**Table of Poisson's ratio, mean nearest-neighbour distance and formation energy for crystals that contain caesium**

Here you find calculated Poisson's ratio, mean nearest-neighbour distance and formation energy for 8 crystals that contain caesium. The method is PBE, and the program is CP2K. The mean atomic mass is taken from the formula. It is not a result of the calculations.

| crystal | mean atomic mass (u) | Poisson's ratio | mean nearest-neighbour distance (Å) | formation energy (eV/atom) |
|---|---|---|---|---|
| CsPbI3 (cubic perovskite) | 144.2 | 0.2975 | 3.487 | −1.178 |
| Cs6I4O (R-3c) | 120.1 | 0.2483 | 3.336 | −1.520 |
| CsPbICl2 (P4/mmm) | 107.6 | 0.3036 | 3.197 | −1.436 |
| CsGeI2Cl (Pmmm) | 99.0 | 0.2840 | 3.097 | −1.087 |
| Cs2NiPd2Se4 (Fmmm) | 94.8 | 0.3543 | 2.707 | −0.717 |
| CsHgCl3 (cubic perovskite) | 88.0 | 0.3248 | 2.931 | −1.243 |
| CsInPb2F6 (R3) | 77.6 | 0.3075 | 2.507 | −2.285 |
| CsNaPb2F6 (R3) | 68.4 | 0.3506 | 2.512 | −2.477 |

The Poisson's ratio spans from 0.2483 for Cs6I4O to 0.3543 for Cs2NiPd2Se4. Crystals with a higher Poisson's ratio tend to have a lower mean atomic mass.

Take Cs2NiPd2Se4 and CsInPb2F6. The Poisson's ratio of Cs2NiPd2Se4 is higher (0.3543 vs. 0.3075), but its mean atomic mass is higher (94.8 u vs. 77.6 u). This goes against the trend. The mean Poisson's ratio is 0.2833 for the 4 crystals that contain iodine. It is 0.3343 for the remaining crystals.